The table below lists the lattice parameter c and Poisson's ratio of 7 crystals of space group R3 that contain oxygen, which we calculate with r2SCAN in the unnamed plane-wave code.

```
crystal    c (Å)  Poisson's ratio
ScFeBi2O6  14.18            0.323
MgZnSn2O6  14.10            0.316
MgZnGe2O6  13.82            0.298
ScAl2GaO6  13.50            0.286
MgZnSi2O6  13.68            0.278
ScAl2InO6  13.26            0.264
MgHfAl2O6  13.27            0.264
```

The series MgZnSi2O6 0.278, MgZnGe2O6 0.298, MgZnSn2O6 0.316 replaces one element by the next one down its group, and the Poisson's ratio grows each time. Crystals with a larger lattice parameter c mostly have a higher Poisson's ratio as well. One departure is seen for MgZnSi2O6, whose lattice parameter c of 13.68 Å is larger than the 13.50 Å of ScAl2GaO6, while its Poisson's ratio of 0.278 is lower than the 0.286 of ScAl2GaO6. On average, the Poisson's ratio comes to 0.271 for the 3 crystals that contain aluminium and to 0.304 for the rest.